# Table of gap between filled and empty levels and maximum atomic spin moment for point defects in crystals that contain nitrogen

The table lists the gap between filled and empty levels and maximum atomic spin moment of 6 point defects in crystals that contain nitrogen. All values were calculated with r2SCAN+D4 in VASP. The crystal structures had been relaxed with PBEsol before these calculations.

```
crystal,crystal structure,defect,gap between filled and empty levels (eV),max. spin moment of an atom (μB)
MgZnSi2N4,P2_1,"N vacancy (site 4 of 4), cell of 31 atoms",1.005,0.15
Al5GaN6,P3m1,"Ga vacancy, cell of 47 atoms",0.287,0.53
Si3N4,I-43d,"N vacancy, cell of 27 atoms",0.000,0.10
BN,zinc blende,"Si-doped, cell of 54 atoms",0.000,0.19
GaN,zinc blende,"N interstitial, cell of 33 atoms",0.111,0.46
Al3NO3,R-3m,"N vacancy, cell of 55 atoms",0.880,0.18
```

The maximum atomic spin moment and the gap between filled and empty levels show no clear relation in this table.